All values below are calculated results, not measurements: defect formation energy, maximum shift of a host atom and outward shift of the neighbours of 10 point defects in crystals that contain germanium, obtained with PBEsol using VASP.

```
crystal       crystal structure                                                     defect  defect formation energy (eV)  max. shift of a host atom (Å)  mean outward shift of neighbours (Å)
Si4Ge2SnC3                  R3m          Sn-on-Si antisite (site 3 of 4), cell of 30 atoms                           0.1                          0.251                                  0.25
Si5GeSn2                   Cmm2                        Si-on-Ge antisite, cell of 32 atoms                           0.1                          0.035                                 -0.04
Cs2Ge2Br3Cl3                 Cm          Br-on-Cl antisite (1-fold site), cell of 30 atoms                           0.3                          0.103                                  0.10
Si5Ge2SnC4                   Cm                  C vacancy (site 2 of 4), cell of 23 atoms                           1.5                          0.257                                  0.06
GeTe                        R3m                        Ge-on-Te antisite, cell of 32 atoms                           1.6                          0.279                                 -0.28
Si4GeC                     P3m1                 Si vacancy (site 2 of 4), cell of 23 atoms                           3.0                          0.281                                  0.18
SiGe2SnO8                    P2  O vacancy (next to 1 Ge, 1 Si and 1 Sn), cell of 23 atoms                           4.0                          0.529                                 -0.09
Si3Ge2Sn2C3                 R3m                 Sn vacancy (4-fold site), cell of 29 atoms                           5.5                          0.454                                  0.16
SiGeSnN4                     Pm                 Ge vacancy (site 2 of 2), cell of 27 atoms                           8.0                          0.454                                  0.06
Si2Ge3SnN8                   C2                 Ge vacancy (site 1 of 2), cell of 27 atoms                           8.4                          0.467                                  0.13
```

Outward shift of the neighbours ranges from -0.28 Å for the Ge-on-Te antisite in GeTe to 0.25 Å for the Sn-on-Si antisite in Si4Ge2SnC3. There is no discernible trend of maximum shift of a host atom with outward shift of the neighbours among these entries. Splitting the table, the 4 crystals that contain carbon average 0.16 Å in outward shift of the neighbours, against -0.02 Å for all others.

All defects are neutral. Energies refer to atoms exchanged with the pure elements.